I calculated the defect formation energy, maximum shift of a host atom and gap between filled and empty levels of 11 fluorine vacancies with PBEsol, using Quantum ESPRESSO, and collected the results in the table below.

\begin{tabular}{lrrrrr}
\hline
crystal & crystal structure & defect & defect formation energy (eV) & max. shift of a host atom (Å) & gap between filled and empty levels (eV) \\
\hline
Pb2BrClF2 & P4mm & F vacancy, cell of 23 atoms & 4.84 & 0.07 & 0.033 \\
LiF & I4/mmm & F vacancy, −1.6\% biaxial strain in the (001) plane, cell of 31 atoms & 7.05 & 0.05 & 1.613 \\
Li4NF & I4\_1/a & F vacancy, cell of 23 atoms & 6.20 & 0.05 & 0.000 \\
BaPbF6 & R-3m & F vacancy, +1.6\% biaxial strain in the (0001) plane, cell of 23 atoms & 2.82 & 0.36 & 0.195 \\
BaLiF3 & cubic perovskite & F vacancy, cell of 39 atoms & 6.54 & 0.06 & 0.654 \\
CaCdF4 & R-3m & F vacancy (next to 3 Ca and 1 Cd), cell of 23 atoms & 5.21 & 0.27 & 0.000 \\
LaOF & P4/nmm & F vacancy, cell of 23 atoms & 6.44 & 0.04 & 0.668 \\
Ba3CdF8 & Pm & F vacancy (site 6 of 8), cell of 23 atoms & 5.59 & 0.73 & 0.000 \\
CaF2 & fluorite & F vacancy, cell of 23 atoms & 6.64 & 0.02 & 0.699 \\
AlF3 & R-3c & F vacancy, cell of 31 atoms & 6.84 & 0.08 & 1.236 \\
Na4LiF5 & R-3m & F vacancy (site 2 of 3), cell of 29 atoms & 6.50 & 0.08 & 0.000 \\
\hline
\end{tabular}

As a rule, the defect formation energy is higher where the gap between filled and empty levels is larger, though not in every case. This does not hold for the F vacancy in BaPbF6 and the F vacancy in Li4NF: the F vacancy in BaPbF6 has the larger gap between filled and empty levels of the two, 0.195 eV against 0.000 eV, and still the lower defect formation energy, 2.82 eV against 6.20 eV.